We calculated the volume per atom, formation energy and maximum atomic spin moment of 8 crystals of space group R-3m. The method was PBE+U, and the runs were done in VASP. The mean atomic mass is not a calculated result. It follows directly from the formula.

```
crystal       volume per atom (Å³)  formation energy (eV/atom)  mean atomic mass (u)  max. spin moment of an atom (μB)
GdFe12C6                      9.45                        0.01                 47.34                              6.89
Eu2Ga2Fe15B3                 12.88                        0.00                 59.70                              6.73
GdNb6Sn4Pb                   21.48                       −0.25                116.39                              6.92
Ba2MnB2O6                    13.34                       −2.96                 40.66                              4.63
Rb4EuMg3F12                  17.40                       −3.55                 39.74                              6.74
K2LiVF6                      13.65                       −3.22                 25.01                              1.89
Cs4BaFe3F12                  20.19                       −3.00                 53.22                              3.78
Gd4Ir9Si5                    16.99                       −0.93                138.86                              6.90
```

GdNb6Sn4Pb has the largest maximum atomic spin moment here, 6.92 μB. K2LiVF6 has the smallest, 1.89 μB. Put the mean atomic mass next to the maximum atomic spin moment. Where the mean atomic mass is higher, the maximum atomic spin moment is mostly larger as well. Not every pair follows this. For Cs4BaFe3F12, the mean atomic mass is 53.22 u, above the 39.74 u of Rb4EuMg3F12. But the maximum atomic spin moment of Cs4BaFe3F12 is 3.78 μB, which is smaller than the 6.74 μB of Rb4EuMg3F12. Group the crystals. The 3 that contain fluorine have a mean maximum atomic spin moment of 4.14 μB. The remaining ones have a mean of 6.41 μB.